## Elastic constant C11 and lattice parameter c of crystals of space group P6_322

For each of 7 crystals of space group P6_322, the elastic constant C11 and lattice parameter c were calculated using PET-MAD-S 1.6 as implemented in UPET 0.3.1, and the results are collected in the following table.

| crystal | C11 (GPa) | c (Å) |
|---|---|---|
| TaCu5 | 269 | 8.6054 |
| Cu5Mo | 261 | 8.5041 |
| NbCu5 | 251 | 8.6218 |
| Al5Mo | 235 | 8.8130 |
| Al5W | 229 | 8.8470 |
| TaAl5 | 173 | 8.9803 |
| NbAl5 | 153 | 9.0267 |

The values of elastic constant C11 span the interval between 153 GPa, for NbAl5, and 269 GPa, for TaCu5. There is a general tendency for the lattice parameter c to decrease as the elastic constant C11 increases. TaCu5 and Cu5Mo provide a counterexample. The elastic constant C11 of TaCu5 is higher (269 GPa against 261 GPa), but the lattice parameter c of TaCu5 is larger (8.6054 Å against 8.5041 Å).